For 12 crystals that contain sulfur, density of states near the Fermi level, mean nearest-neighbour distance and density were computed with CP2K at the optB88-vdW level and are collected below. The mean atomic mass is not a calculated result but follows from the formula.

```
crystal,DOS within 0.2 eV of the Fermi level (states/eV per atom),mean nearest-neighbour distance (Å),density (g/cm³),mean atomic mass (u)
VS (WC type),0.786,2.392,5.15,42
ReMoS4 (Cm),0.504,2.406,6.23,68
TiMoS4 (Cm),0.616,2.426,4.03,45
TaWS4 (Cm),0.400,2.437,7.25,82
HfMoS4 (Cm),0.559,2.471,5.60,67
NbWSeS3 (P3m1),0.468,2.478,6.34,75
PdPtTeS (R3m),0.606,2.523,9.11,115
TaSeS (R3m),0.825,2.528,7.61,97
ReSnS4 (P-6m2),0.383,2.531,5.77,72
WSnSe2S2 (P3m1),0.273,2.575,6.39,87
Re2Te3S (P3m1),1.092,2.630,8.91,131
ZnPbTeS (P4/mmm),0.374,2.921,6.62,108
```

In general, mean atomic mass and density rise together in this set. Compared with VS, TiMoS4 has a higher mean atomic mass (45 u versus 42 u) and yet a lower density (4.03 g/cm³ versus 5.15 g/cm³). More room per atom explains why TiMoS4 is less dense than VS although its atoms are heavier. Its volume per atom is 18.68 Å³, compared with 13.38 Å³, and density is mean atomic mass over volume per atom. With 9.11 g/cm³, the density of PdPtTeS is the highest in the set. At the other end, TiMoS4 has 4.03 g/cm³.